Calculated with PBEsol in CP2K 2026.2, the degree of spin polarisation near the Fermi level and net spin moment per atom of 9 crystals of three elements are collected in the table below. The crystal structures were relaxed beforehand with PBE. Unlike the other columns, the mean atomic mass follows directly from the formula.

| crystal | degree of spin polarisation (%) | net moment per atom (μB) | mean atomic mass (u) |
|---|---|---|---|
| Sc3Mn3Sn2 (P-6m2) | 39.26 | 1.09 | 67.14 |
| CoCuPt (I4mm) | 61.11 | 0.74 | 105.85 |
| MnMoN (I-4m2) | 25.95 | 0.71 | 54.97 |
| CrMoN2 (R-3m) | 39.96 | 0.70 | 43.99 |
| Nb3Cr2N5 (C2/m) | 22.52 | 0.53 | 45.27 |
| Al2Co2Cu (I4/mmm) | 53.53 | 0.51 | 47.08 |
| CrCoSi2 (P2_1) | 12.47 | 0.12 | 41.77 |
| Al2CoRh (P4/mmm) | 31.86 | 0.07 | 53.95 |
| CaVO3 (cubic perovskite) | 15.09 | 0.07 | 27.80 |

- MnMoN and Al2CoRh have nearly the same mean atomic mass, 54.97 u and 53.95 u, but clearly different net spin moments per atom: 0.71 μB and 0.07 μB.
- In most pairs, the crystal with the higher mean atomic mass also has the larger net spin moment per atom.
- Compare Al2CoRh with CrMoN2: the mean atomic mass is 53.95 u against 43.99 u, while the net spin moment per atom is 0.07 μB against 0.70 μB, so Al2CoRh has the smaller net spin moment per atom despite the higher mean atomic mass.